**Maximum shift of a host atom and density of states near the Fermi level across point defects in crystals that contain copper, as calculated**

The table below lists the maximum shift of a host atom and density of states near the Fermi level of 15 point defects in crystals that contain copper, all calculated with r2SCAN in VASP 6.6.1.

```
crystal,crystal structure,defect,max. shift of a host atom (Å),DOS within 0.4 eV of the Fermi level (states/eV per atom)
CuAsS,Pnma,"S-on-Cu antisite, cell of 24 atoms",0.489,0.262
GaCuS2,P4/mmm,"S-on-Cu antisite, cell of 32 atoms",0.320,0.311
MgCuSi,P-62m,"Mg vacancy, cell of 26 atoms",0.289,0.390
NiCuSb2,P-3m1,"Sb vacancy, cell of 35 atoms",0.180,0.389
AlCu,C2/m,"Al vacancy (next to 6 Al and 6 Cu), cell of 29 atoms",0.132,0.225
Ca2Cu6P5,I4/mmm,"P vacancy (site 3 of 3), cell of 25 atoms",0.130,0.212
Hf2Cu,I4/mmm,"O interstitial, cell of 28 atoms",0.107,0.542
Cu,fcc,"C interstitial, cell of 28 atoms",0.107,0.304
Ta2Cu3Ag,P3m1,"Cu-on-Ag antisite, cell of 24 atoms",0.102,0.542
Al2Cu,P-3m1,"N interstitial, cell of 28 atoms",0.098,0.275
Al4CuIr,I422,"Cu-on-Ir antisite, cell of 24 atoms",0.092,0.359
Al7Cu,C2/m,"Cu-on-Al antisite (site 2 of 4), cell of 32 atoms",0.086,0.356
AlCoCu,P3m1,"Co vacancy, cell of 26 atoms",0.079,0.481
Al8Cu3Ru,C222,"Cu vacancy (site 3 of 3), cell of 35 atoms",0.065,0.391
MgCuSb,half-Heusler,"Mg vacancy, cell of 23 atoms",0.061,0.206
```

As far as this table goes, maximum shift of a host atom and density of states near the Fermi level appear unrelated.